## Formation energy and density of crystals of space group R-3m

This data set lists the formation energy and density of 11 crystals of space group R-3m, all calculated with PET-MAD-S 1.6 in UPET.

| crystal | formation energy (eV/atom) | density (g/cm³) |
|---|---|---|
| Al7Ga | 0.02 | 3.35 |
| Zr5Al2C3 | -0.84 | 5.47 |
| AlCu | -0.11 | 5.62 |
| Nb2GaC | -0.59 | 7.64 |
| AgBiSe2 | -0.32 | 7.91 |
| Li2Pt3SN8 | 0.66 | 8.21 |
| LuGaN2 | -1.11 | 10.05 |
| HfZnN2 | -1.14 | 10.27 |
| MgZn4GaOs2 | 0.20 | 10.76 |
| Lu4Zn2CuIr | -0.56 | 11.58 |
| PdPt4 | -0.02 | 19.24 |

Li2Pt3SN8 has the highest formation energy in this set, 0.66 eV/atom, while HfZnN2 has the lowest, -1.14 eV/atom. In this table, the formation energy and the density show no clear relation to each other.